## Computed density, band gap, mean nearest-neighbour distance and formation energy for crystals of space group Cm

The 9 crystals of space group Cm in the table below were treated with PBE+D3 in SIESTA 5.4.2, and their calculated density, band gap, mean nearest-neighbour distance and formation energy are listed.

```
crystal,density (g/cm³),band gap (eV),mean nearest-neighbour distance (Å),formation energy (eV/atom)
B2PN,2.821,0.0,1.622,-0.517
In3Sb3Te2SeS6,5.218,0.3,2.723,-0.447
Al5SbAs4,3.754,1.2,2.496,-0.418
BiSbTe2S,6.577,0.2,2.956,-0.249
Ga5SbAs4,5.141,0.0,2.505,-0.316
In5SbAs4,5.401,0.0,2.688,-0.221
AlGa5Sb6,5.125,0.0,2.683,-0.154
AlGaInSb3,5.016,0.0,2.713,-0.135
Cd5Hg3Te8,6.459,0.2,2.831,-0.274
```

A higher density is, on the whole, accompanied by a larger mean nearest-neighbour distance. Ga5SbAs4 and AlGaInSb3 depart from this pattern: with 5.141 g/cm³ against 5.016 g/cm³, Ga5SbAs4 has the higher density, yet its mean nearest-neighbour distance of 2.505 Å is smaller than the 2.713 Å found for AlGaInSb3. Values of the mean nearest-neighbour distance range from 1.622 Å for B2PN to 2.956 Å for BiSbTe2S. It is well established that PBE+D3 tends to underestimate band gaps relative to measurement.